### Surface energy and mean nearest-neighbour distance for films with (11-20) faces

Here are surface energy and mean nearest-neighbour distance for 18 films with (11-20) faces. The calculations used CHGNet 0.3.0 and were carried out in the chgnet package.

```
crystal          crystal structure    film  surface energy (J/m²)  mean nearest-neighbour distance (Å)
GaInSbAs(11-20)               P3m1   8.7 Å                  0.163                                2.554
NaSn2As2(11-20)               R-3m   8.1 Å                  0.210                                2.729
Ga3Sb2As(11-20)               P3m1   8.5 Å                  0.213                                2.540
SrPbTe2(11-20)                R-3m   4.7 Å                  0.226                                3.078
Ga2PN(11-20)                  P3m1   3.6 Å                  0.251                                2.003
AlInSbN(11-20)                P3m1   3.9 Å                  0.256                                2.082
CoPdO2(11-20)                 R-3m   7.2 Å                  0.619                                1.919
Si3C(11-20)                   P3m1   8.4 Å                  0.687                                1.991
CuScO2(11-20)             P6_3/mmc   4.8 Å                  0.783                                1.873
AuPd(11-20)                   R-3m   4.3 Å                  0.860                                2.730
HfTaN2(11-20)                P-6m2   6.0 Å                  1.089                                2.120
MoP(11-20)                 WC type   9.6 Å                  1.143                                2.440
BN(11-20)                 wurtzite  12.8 Å                  1.223                                1.532
ZrTiN2(11-20)                 R-3m   6.2 Å                  1.260                                2.051
CoPd(11-20)                   R-3m   5.4 Å                  1.272                                2.448
CoPt(11-20)                   R-3m   6.7 Å                  1.361                                2.540
NiCu(11-20)                   R-3m   4.9 Å                  1.639                                2.427
FeCo3(11-20)                 P-6m2   6.1 Å                  1.720                                2.418
```

The mean nearest-neighbour distances and the surface energies in this table are not clearly related. The surface energy ranges from 0.163 J/m² for GaInSbAs(11-20) to 1.720 J/m² for FeCo3(11-20). The mean surface energy is 0.195 J/m² for the 3 crystals that contain arsenic. For the remaining crystals it is 0.959 J/m².